# Computed gap between filled and empty levels and maximum atomic spin moment in a set of point defects in crystals that contain oxygen

Calculations with PBEsol in Quantum ESPRESSO 7.5 gave the gap between filled and empty levels and maximum atomic spin moment of 10 point defects in crystals that contain oxygen, which are collected in the table.

```
crystal    crystal structure                                      defect  gap between filled and empty levels (eV)  max. spin moment of an atom (μB)
ScAuO2                  R-3m                  Sn-doped, cell of 28 atoms                                      0.00                             0.128
LiTaGeO5                C2/c                  Co-doped, cell of 32 atoms                                      0.62                             1.879
SnO2                      P1                                     6.25% N                                      1.08                             0.713
MgGaInO4                 R3m                Mg vacancy, cell of 27 atoms                                      0.00                             0.386
LiNbO3                   R-3                  Hf-doped, cell of 40 atoms                                      0.00                             0.080
Sr2NiWO6                I4/m                  Mo-doped, cell of 40 atoms                                      0.56                             1.573
SiGeN2O                   Cc                                    16.7% Ga                                      0.00                             0.112
TiSiO4                    P2                   N-doped, cell of 36 atoms                                      0.45                             0.554
Y2TaNbO8                  C2  middle pair of N dopants, cell of 24 atoms                                      0.46                             1.060
Al2GaInO6                 R3  Al vacancy (site 1 of 2), cell of 39 atoms                                      0.00                             0.339
```

As a tendency, the crystals whose maximum atomic spin moment is larger also show a larger gap between filled and empty levels. Compared with SnO2 with 6.25% N, Mo-doped Sr2NiWO6 has a larger maximum atomic spin moment, 1.573 μB against 0.713 μB. Its gap between filled and empty levels, however, is smaller: 0.56 eV against 1.08 eV.